The table lists the maximum atomic spin moments of 10 crystals that contain silver, calculated with r2SCAN in VASP 6.6.1. Geometries were relaxed with PBE+U in a preceding step. Mean atomic mass comes from the formula, not from the calculations.

```
crystal       structure  mean atomic mass (u)  max. spin moment of an atom (μB)
V2Ag4O7           P-3m1                 49.64                              0.00
CrAgPd2O4          C2/c                 54.59                              1.54
Co2Cu3Ag8O10         Cm                 57.89                              1.79
VAgAs2O7            P-1                 38.24                              1.86
VCoAg2F7           Imma                 41.69                              2.77
CoAgSi2O6          C2/c                 31.90                              2.86
CrAgSiO4           Pnma                 35.99                              2.89
TaCrAgO4         P4_322                 57.83                              3.69
MnAgOsO4         P4_122                 59.58                              4.40
Mn2AgAuF6           P-1                 52.87                              4.61
```

The largest maximum atomic spin moment belongs to Mn2AgAuF6, the smallest to V2Ag4O7. The maximum atomic spin moment does not follow the mean atomic mass in any clear way here.

The maximum atomic spin moment averages 1.54 μB over the 3 crystals that contain vanadium and 3.11 μB over all others. The maximum atomic spin moment of Co2Cu3Ag8O10 is 1.79 μB, that of TaCrAgO4 3.69 μB, although their mean atomic mass is nearly the same (57.89 u against 57.83 u). Some of these crystals exist only on paper, and calculations of this kind cannot show whether all of them can be made.